The volume per atom and density in this table came from vdW-DF3-opt2 calculations run in Quantum ESPRESSO, one for each of the 6 crystals of three elements.

```json
[
  {"crystal": "GaInO3", "structure": "P6_3/mmc", "volume per atom (Å³)": 11.688, "density (g/cm³)": 6.607},
  {"crystal": "AgNbO3", "structure": "P4mm", "volume per atom (Å³)": 12.588, "density (g/cm³)": 6.563},
  {"crystal": "AlAgO2", "structure": "P6_3/mmc", "volume per atom (Å³)": 11.182, "density (g/cm³)": 6.194},
  {"crystal": "GaInSe3", "structure": "P6_3/mmc", "volume per atom (Å³)": 24.977, "density (g/cm³)": 5.604},
  {"crystal": "Zn4SeS3", "structure": "P-43m", "volume per atom (Å³)": 20.333, "density (g/cm³)": 4.458},
  {"crystal": "GaInS3", "structure": "P6_3/mmc", "volume per atom (Å³)": 21.364, "density (g/cm³)": 4.364}
]
```

The largest volume per atom in the table belonged to GaInSe3 (24.977 Å³), and the smallest volume per atom belonged to AlAgO2 (11.182 Å³). On the whole, density and volume per atom pulled in opposite directions here. Where the density was higher, the volume per atom was mostly smaller. GaInO3 and AlAgO2 were among the cases that broke the trend. With 6.607 g/cm³, GaInO3 had a density that was higher than the 6.194 g/cm³ of AlAgO2, and still its volume per atom of 11.688 Å³ was larger than the 11.182 Å³ of AlAgO2. Although GaInO3 had the larger volume per atom, it was the denser of the two. Its atoms weighed 46.5 u on average, while those of AlAgO2 weighed 41.7 u, and that accounted for the difference. When we split the table, the 3 crystals that contain oxygen averaged a volume per atom of 11.819 Å³ and the rest one of 22.225 Å³.